Each of the 13 crystals that contain gallium in the table was calculated with r2SCAN+rVV10 in VASP 6.6.1, and the columns give the resulting effective electron mass and effective hole mass.

| crystal | electron mass (mₑ) | hole mass (mₑ) |
|---|---|---|
| GaInS2 (P-3m1) | 0.201 | 0.40 |
| Ga3AsSeS2 (Cm) | 0.369 | 0.41 |
| GaAs (zinc blende) | 0.053 | 0.12 |
| GaBP2 (P3m1) | 0.305 | 0.32 |
| Ga6AsN5 (R32) | 0.116 | 0.26 |
| ScGa2BN4 (P3m1) | 0.571 | 0.69 |
| Sc5GaN6 (P-62m) | 0.483 | 0.39 |
| ScGaTeSe2 (R3m) | 0.352 | 0.60 |
| AlGa5N6 (R3) | 0.208 | 0.49 |
| ScAl4GaN6 (P3m1) | 1.015 | 0.85 |
| GaBN2 (P-62m) | 0.396 | 1.18 |
| Ga2AsP (P-4m2) | 0.320 | 0.18 |
| GaBP2 (P-4m2) | 0.256 | 0.24 |

The largest effective electron mass in the table belongs to ScAl4GaN6 (1.015 mₑ), the smallest to GaAs (0.053 mₑ). Crystals with a larger effective hole mass mostly have a larger effective electron mass as well, though not without exception.

Against this tendency, GaInS2 combines a larger effective hole mass than Ga2AsP (0.40 mₑ against 0.18 mₑ) with an effective electron mass that is smaller (0.201 mₑ against 0.320 mₑ). Likewise, ScGaTeSe2 has a larger effective hole mass than Sc5GaN6, with 0.60 mₑ against 0.39 mₑ, and yet the effective electron mass of ScGaTeSe2, at 0.352 mₑ, is smaller than the value of 0.483 mₑ for Sc5GaN6. A mean effective electron mass of 0.605 mₑ holds for the 4 crystals that contain scandium, and a mean of 0.247 mₑ for all others. The results say nothing about whether all of these crystals can be made, and some of them exist only on paper.